For 9 crystals of space group Cm, the volume per atom and minimum direct gap were calculated with PBE, using VASP, and are given below. Unlike the other columns, the mean atomic mass followed directly from the chemical formula.

```
crystal      volume per atom (Å³)  minimum direct gap (eV)  mean atomic mass (u)
Mg6Te5S                     32.27                    1.993                  68.0
MgPb4Te2Se3                 30.65                    0.922                 134.5
Zn4TeSe3                    25.03                    0.778                  78.3
Li4SiGeSe6                  24.04                    1.782                  50.2
Zn5CdS6                     21.11                    1.770                  52.6
LaY2AlO6                    14.12                    2.878                  44.0
CaZn5O6                     13.20                    1.144                  38.6
MgZn6O7                     12.36                    0.918                  37.8
Ga2SiGeO7                   11.49                    2.484                  32.0
```

Crystals with a higher mean atomic mass mostly had a larger volume per atom as well. MgPb4Te2Se3 and Mg6Te5S went against this. With a mean atomic mass of 134.5 u, MgPb4Te2Se3 exceeded Mg6Te5S, at 68.0 u, yet the volume per atom of MgPb4Te2Se3 was 30.65 Å³ and thus smaller than the 32.27 Å³ of Mg6Te5S.